### Maximum shift of a host atom, gap between filled and empty levels and outward shift of the neighbours of point defects in crystals that contain sulfur

These are calculated values, not measured ones: maximum shift of a host atom, gap between filled and empty levels and outward shift of the neighbours for 10 point defects in crystals that contain sulfur, computed with r2SCAN+D3(BJ) using the unnamed code.

| crystal | crystal structure | defect | max. shift of a host atom (Å) | gap between filled and empty levels (eV) | mean outward shift of neighbours (Å) |
|---|---|---|---|---|---|
| ZrSnSe2S2 | P3m1 | Sn-on-Se antisite (next to 3 Sn), cell of 24 atoms | 0.12 | 0.0 | 0.046 |
| W2MoSeS5 | – | S-on-W antisite (next to 5 S and 1 Se), sheet, cell of 27 atoms | 0.12 | 0.4 | 0.051 |
| Ga3InSe2S2 | P3m1 | S vacancy (next to 3 Ga), cell of 31 atoms | 0.10 | 0.5 | -0.097 |
| Al4Se3S | P3m1 | Se-on-S antisite, cell of 32 atoms | 0.05 | 1.5 | 0.047 |
| Sb6Te4Se4S | Cm | Sb vacancy (site 1 of 4), cell of 29 atoms | 0.58 | 0.0 | 0.154 |
| In8TeSe6S | P3m1 | S-on-Se antisite (site 4 of 6), cell of 48 atoms | 0.06 | 0.7 | -0.058 |
| AlGa7Se5S3 | P3m1 | S-on-Se antisite (site 5 of 5), cell of 48 atoms | 0.05 | 1.6 | -0.054 |
| Hf5Se9S | P3m1 | Se vacancy (site 3 of 9), cell of 44 atoms | 0.35 | 0.0 | 0.324 |
| ZrSeS | P3m1 | S-on-Se antisite (site 1 of 3), cell of 36 atoms | 0.03 | 0.7 | -0.026 |
| Al3Ga5Se4S4 | P3m1 | Al-on-Ga antisite (site 2 of 5), cell of 48 atoms | 0.06 | 1.2 | 0.001 |

Of all entries, the Sb vacancy in Sb6Te4Se4S has the largest maximum shift of a host atom (0.58 Å), while the maximum shift of a host atom of the S-on-Se antisite in ZrSeS is smallest (0.03 Å). The gap between filled and empty levels and the maximum shift of a host atom tend to move in opposite directions in this table. An exception to this is the Se-on-S antisite in Al4Se3S compared with the S-on-Se antisite in ZrSeS. Its gap between filled and empty levels is larger (1.5 eV against 0.7 eV), and still its maximum shift of a host atom (0.05 Å) is larger than that of the S-on-Se antisite in ZrSeS (0.03 Å).